Computed volume per atom and density of crystals of two elements

The table lists 16 crystals of two elements together with their volume per atom and density. All values were calculated with LDA in the unnamed code. As a rule, LDA underestimates volumes slightly. The densities it gives are then slightly too high.

```
crystal    structure  volume per atom (Å³)  density (g/cm³)
Re3B            Cmcm                  12.0            19.65
ReSb       rock salt                  19.4            13.20
RuBi       rock salt                  20.0            12.90
ZrCu5          F-43m                  12.6             8.98
HgTe     zinc blende                  33.3             8.18
In2O3           Ia-3                  12.7             7.24
SbAs       rock salt                  23.5             6.96
CdO         wurtzite                  15.5             6.88
ZnO2            Pa-3                   9.2             5.84
NbSi2         P6_222                  14.2             5.83
InSe           P-6m2                  27.8             5.79
GaAs     zinc blende                  22.0             5.46
ZnF2          rutile                  11.0             5.18
TiAl          P4/mmm                  15.3             4.06
BaSr            Cmmm                  50.7             3.68
SiO2          P6_422                  13.5             2.46
```

Of all the crystals here, Re3B has the highest density, with 19.65 g/cm³. The lowest density is found for SiO2, with 2.46 g/cm³. Put the density column next to the volume per atom column and no pattern appears. In this set there is no clear link between them. We can compute density directly. Take the mean atomic mass in u, divide it by the volume per atom in Å³, and multiply by 1.6605. The result is in g/cm³. ZnO2 and InSe have nearly the same density, 5.84 g/cm³ and 5.79 g/cm³. Their values of volume per atom, however, differ clearly: 9.2 Å³ against 27.8 Å³.